Calculated values of mean nearest-neighbour distance and Debye temperature for 18 crystals that contain caesium are collected in the table. All calculations used PET-OMAD-S and were run in UPET 0.3.1.

```
crystal	structure	mean nearest-neighbour distance (Å)	elastic Debye temperature (K)
CsK3F4	Pm-3m	2.7672	253.1
CsK3H4	Pm-3m	2.9143	219.6
CsKPtC2	P2/c	2.1307	211.5
Cs2GeCS	P-6m2	2.6701	209.9
Cs3LiF4	Pm-3m	2.8776	200.7
Cs2AuPCl6	P4/mmm	2.6522	198.8
Cs3RbF4	Pm-3m	2.9386	180.8
Cs2AgSbCl6	Fm-3m	2.8611	173.7
CsCl	CsCl type	3.5188	163.0
Cs3Br2Cl	P-3m1	3.5965	141.8
Cs2AgBiBr6	Fm-3m	3.0029	138.6
CsSnI2Cl	P4/mmm	3.1455	134.5
CsKBr2	P4/mmm	3.4663	132.2
Cs4IBr3	Im-3m	3.7370	130.0
CsNa3I4	Pm-3m	3.4547	128.0
Cs4I3Br	Im-3m	3.8495	121.6
CsRb3I4	Pm-3m	3.6964	98.7
CsRbGeI5Br	Imm2	2.9632	93.6
```

No crystal in the table exceeds Cs4I3Br in mean nearest-neighbour distance, at 3.8495 Å, and none falls below CsKPtC2, at 2.1307 Å. The mean nearest-neighbour distance broadly decreases as the Debye temperature increases across the table. Compared with CsRbGeI5Br, Cs3Br2Cl has a higher Debye temperature (141.8 K against 93.6 K) but a larger mean nearest-neighbour distance (3.5965 Å against 2.9632 Å), contrary to the trend.